For this table we took 8 crystals of space group P4/nmm that contain tin and ran PBEsol calculations in VASP to get their minimum optical phonon frequency, density of states near the Fermi level and mean nearest-neighbour distance. Mean atomic mass was taken straight from the formula rather than from the calculations.

```
crystal  mean atomic mass (u)  min. optical phonon at Γ (cm⁻¹)  DOS within 0.2 eV of the Fermi level (states/eV per atom)  mean nearest-neighbour distance (Å)
YTiSn                   85.16                               85                                                      1.101                               2.9409
ScHfSn                 114.05                               86                                                      0.689                               2.9695
ZrCuSn2                 98.05                               55                                                      0.486                               2.7863
SnSO                    55.59                              -70                                                      0.451                               2.3829
CuSn                    91.13                               44                                                      0.412                               2.6589
InAuSn                 143.50                               44                                                      0.389                               2.8562
NaSiSn                  56.59                               58                                                      0.300                               2.8502
SiSnSe                  75.26                               27                                                      0.286                               2.7246
```

ScHfSn stood out with the highest minimum optical phonon frequency of the set, 86 cm⁻¹, and SnSO with the lowest minimum optical phonon frequency, -70 cm⁻¹. As a tendency rather than a strict rule, the crystals with the higher minimum optical phonon frequencies also had the larger mean nearest-neighbour distances. One exception was ZrCuSn2 against InAuSn. ZrCuSn2 had the higher minimum optical phonon frequency (55 cm⁻¹ against 44 cm⁻¹), yet its mean nearest-neighbour distance was smaller, 2.7863 Å against 2.8562 Å. In the table we put up, a negative frequency stood for an imaginary one, and that meant the structure was not stable in this form.